**Distance to the site's neighbours, maximum gap near the Fermi level and change in volume per atom of chlorine-doped crystals**

Using PBE in VASP, distance to the site's neighbours, maximum gap near the Fermi level and change in volume per atom were calculated for 6 chlorine-doped crystals, and the table gives the results.

\begin{tabular}{lrrrrr}
\hline
crystal & crystal structure & defect & mean distance to neighbours (Å) & max. gap near the Fermi level (eV) & change in volume (\%) \\
\hline
KI & rock salt & Cl-doped, cell of 32 atoms & 3.39 & 3.8 & -1.82 \\
Al2P3H3O9 & P6\_3/m & Cl-doped, cell of 34 atoms & 2.33 & 2.5 & 5.60 \\
Zn2SeS & P6\_3mc & Cl-doped, cell of 32 atoms & 2.62 & 1.2 & 2.63 \\
ZnTe & zinc blende & Cl-doped, cell of 32 atoms & 2.76 & 1.0 & 0.57 \\
ZnSnO3 & R32 & Cl-doped, cell of 40 atoms & 2.53 & 0.9 & 4.78 \\
ZnO & wurtzite & Cl-doped, cell of 36 atoms & 2.43 & 0.7 & 3.88 \\
\hline
\end{tabular}

The change in volume per atom is largest for Cl-doped Al2P3H3O9 (5.60 %) and smallest for Cl-doped KI (-1.82 %). A tendency is clear: where the distance to the site's neighbours is larger, the change in volume per atom is mostly smaller. Cl-doped ZnSnO3 runs against this: its distance to the site's neighbours is larger than that of Cl-doped ZnO (2.53 Å against 2.43 Å), yet its change in volume per atom, 4.78 %, is larger than the 3.88 % of Cl-doped ZnO.